Calculated densities of states near the Fermi level of crystals of three elements

The values in the table were not taken from experiment but calculated with LDA in GPAW: they gave the densities of states near the Fermi level of 6 crystals of three elements. We took the crystal structures as previously relaxed with r2SCAN+D3(BJ). Only the mean atomic mass was independent of the calculations, being fixed by the formula of each crystal.

```
crystal,structure,DOS within 0.2 eV of the Fermi level (states/eV per atom),mean atomic mass (u)
TaPtTe4,P2/m,0.607,148
VSbS4,P2/m,0.399,50
TaPtS4,P2/m,0.533,84
AlPbTe3,P-31m,0.636,123
TaTlSe4,P-6m2,0.840,117
TaPtSe4,P2/m,0.517,115
```

The table showed a tendency for the mean atomic mass to be higher in crystals whose density of states near the Fermi level was higher. One exception was TaTlSe4. Its density of states near the Fermi level of 0.840 states/eV per atom was higher than the 0.607 states/eV per atom of TaPtTe4, but its mean atomic mass of 117 u was lower than the 148 u of TaPtTe4.

Reading down the column, we found the highest density of states near the Fermi level for TaTlSe4 (0.840 states/eV per atom) and the lowest density of states near the Fermi level for VSbS4 (0.399 states/eV per atom). The values TaPtS4 0.533 states/eV per atom, TaPtSe4 0.517 states/eV per atom, TaPtTe4 0.607 states/eV per atom showed that the density of states near the Fermi level did not simply rise or fall as one element was taken further down its group.